### Density of states near the Fermi level and work function of films with (0001) faces

For 10 films with (0001) faces we compute the density of states near the Fermi level and work function with PBE, using Quantum ESPRESSO 7.5, and collect the results in the table below.

```
crystal       crystal structure                     film  DOS within 0.2 eV of the Fermi level (states/eV per atom)  work function (eV)
Ti(0001)                      –   9 Å, Ti at the surface                                                      1.742               4.448
ZrFe(0001)                    –   8 Å, Fe at the surface                                                      1.488               4.223
Co2Ru(0001)           CdI2 type                   12.5 Å                                                      1.476               4.980
W3Mo(0001)                 R-3m                    3.7 Å                                                      1.056               4.041
TiW4(0001)                 R-3m                    9.2 Å                                                      0.805               4.165
Zr3N2(0001)                R-3c                   10.5 Å                                                      0.750               4.411
TaSi2(0001)              P6_422                   11.0 Å                                                      0.735               4.194
In2Tl3(0001)                  –  14 Å, In at the surface                                                      0.561               3.739
TiPd3(0001)            P6_3/mmc                    6.8 Å                                                      0.499               4.942
Cu3Sn(0001)            P6_3/mmc                    6.5 Å                                                      0.412               4.514
```

For the density of states near the Fermi level, Ti(0001) marks the upper end of the table at 1.742 states/eV per atom, and Cu3Sn(0001) marks the lower end at 0.412 states/eV per atom. The work function does not follow the density of states near the Fermi level in any evident way here.